For 8 crystals that contain titanium, the transverse speed of sound, shear modulus and density were calculated with MACE-MPA-0 in MACE 0.3.16. The results follow.

| crystal | transverse speed of sound (km/s) | shear modulus (GPa) | density (g/cm³) |
|---|---|---|---|
| Ti2WGe6 (C222) | 3.440 | 98.99 | 8.4 |
| TiNb3C4 (Pm-3m) | 5.202 | 189.46 | 7.0 |
| Ti3Co3Si2Ge (P-6) | 3.464 | 75.19 | 6.3 |
| Ti2MoSi4Ge2 (C222) | 4.565 | 119.15 | 5.7 |
| HfTiN2O (I4mm) | 2.613 | 38.47 | 5.6 |
| TiNbMoSi6 (P2) | 5.229 | 145.16 | 5.3 |
| Ti3CN2 (P-3m1) | 6.106 | 194.21 | 5.2 |
| Ti2Al5Ru (P4/mmm) | 3.457 | 53.57 | 4.5 |

Crystals with a higher shear modulus tend to have a higher transverse speed of sound as well. Compare Ti2WGe6 and Ti3Co3Si2Ge. The shear modulus is higher for Ti2WGe6 (98.99 GPa) than for Ti3Co3Si2Ge (75.19 GPa), while the transverse speed of sound is lower for Ti2WGe6 (3.440 km/s) than for Ti3Co3Si2Ge (3.464 km/s). The highest transverse speed of sound in the table belongs to Ti3CN2 (6.106 km/s), the lowest to HfTiN2O (2.613 km/s).